**Density, formation energy, product of resistivity and mean free path and lattice parameter a computed for a set of crystals of the CsCl type**

This table collects calculated density, formation energy, product of resistivity and mean free path and lattice parameter a for 7 crystals of the CsCl type, obtained with PW91 in VASP. Measured volumes are usually slightly smaller than those from PW91. The densities calculated here are thus slightly too low.

```
crystal,density (g/cm³),formation energy (eV/atom),resistivity × mean free path (×10⁻¹⁶ Ω m²),a (Å)
TaV,12.075,0.02,3.9,3.1711
TaSi,11.017,-0.04,7.0,3.1584
TaMo,13.597,-0.18,6.9,3.2338
GaRu,10.173,-0.26,5.8,3.0322
RuSi,8.402,-0.58,16.4,2.9443
AlCo,6.158,-0.63,17.1,2.8508
TiRu,8.452,-0.76,15.1,3.0815
```

In general, the density is lower where the product of resistivity and mean free path is larger. Compared with GaRu, TaSi goes against the tendency. Its product of resistivity and mean free path is larger (7.0 ×10⁻¹⁶ Ω m² against 5.8 ×10⁻¹⁶ Ω m²), but its density is higher (11.017 g/cm³ against 10.173 g/cm³). The largest product of resistivity and mean free path in the table belongs to AlCo, at 17.1 ×10⁻¹⁶ Ω m², and the smallest to TaV, at 3.9 ×10⁻¹⁶ Ω m². The 3 crystals that contain tantalum have a mean product of resistivity and mean free path of 5.9 ×10⁻¹⁶ Ω m². The others have a mean product of resistivity and mean free path of 13.6 ×10⁻¹⁶ Ω m².